Electron affinity and ionisation energy for a set of films that contain silicon

The table lists electron affinity and ionisation energy for 6 films that contain silicon. All values were calculated with PBE in SIESTA. The crystal structures were relaxed beforehand with r2SCAN.

| crystal | crystal structure | film | electron affinity (eV) | ionisation energy (eV) |
|---|---|---|---|---|
| BaSrSi4(110) | C222_1 | 13.3 Å | 2.968 | 3.008 |
| Si3Sn(11-20) | P3m1 | 8.0 Å, H-capped | 3.164 | 4.710 |
| SiSn(010) | Imm2 | 3.7 Å, H-capped | 3.201 | 4.966 |
| Rb2SiI5Br(100) | I4mm | 15.8 Å | 4.964 | 5.385 |
| LaTaSiGeO8(100) | I-4m2 | 3.5 Å | 4.663 | 6.478 |
| HfSiO4(010) | Cmmm | 16.4 Å | 5.512 | 6.921 |

Of all entries, HfSiO4(010) has the highest ionisation energy (6.921 eV) and BaSrSi4(110) the lowest (3.008 eV). On the whole, ionisation energy follows electron affinity: where the electron affinity is larger, the ionisation energy tends to be higher. The trend does not hold for Rb2SiI5Br(100) and LaTaSiGeO8(100). Although the electron affinity of Rb2SiI5Br(100) is larger (4.964 eV versus 4.663 eV), its ionisation energy is lower (5.385 eV versus 6.478 eV).